### Calculated lattice parameter c, band gap and maximum zone-centre phonon frequency without LO shift for crystals of space group Imm2 that contain fluorine

The table lists the lattice parameter c, band gap and maximum zone-centre phonon frequency without LO shift of 6 crystals of space group Imm2 that contain fluorine, calculated with PBE in the unnamed code.

```
crystal,c (Å),band gap (eV),"max. phonon at Γ, no LO shift (cm⁻¹)"
CsInBrF2,7.49,2.94,392.4
CsGaBrF2,7.32,3.16,581.2
CsTlBrF2,7.60,2.34,334.5
CsAlBrF2,7.20,2.89,749.1
CsTlIF2,7.91,1.95,323.6
CsTlClF2,7.42,2.36,354.9
```

Where the lattice parameter c is larger, the maximum zone-centre phonon frequency without LO shift is usually lower. Compare CsInBrF2 with CsTlClF2: the lattice parameter c is 7.49 Å against 7.42 Å, while the maximum zone-centre phonon frequency without LO shift is 392.4 cm⁻¹ against 354.9 cm⁻¹, so CsInBrF2 has the higher maximum zone-centre phonon frequency without LO shift despite the larger lattice parameter c. In the series CsTlClF2 7.42 Å, CsTlBrF2 7.60 Å, CsTlIF2 7.91 Å, one element moves down a group, and the lattice parameter c rises at each step. CsTlIF2 has the largest lattice parameter c, 7.91 Å, while CsAlBrF2 has the smallest, 7.20 Å. A mean lattice parameter c of 7.64 Å holds for the 3 crystals that contain thallium. The remaining ones average 7.34 Å.

Calculations with PBE usually underestimate band gaps relative to measurement. Whether every one of these crystals can be made is not settled by such calculations. Some are known only on paper.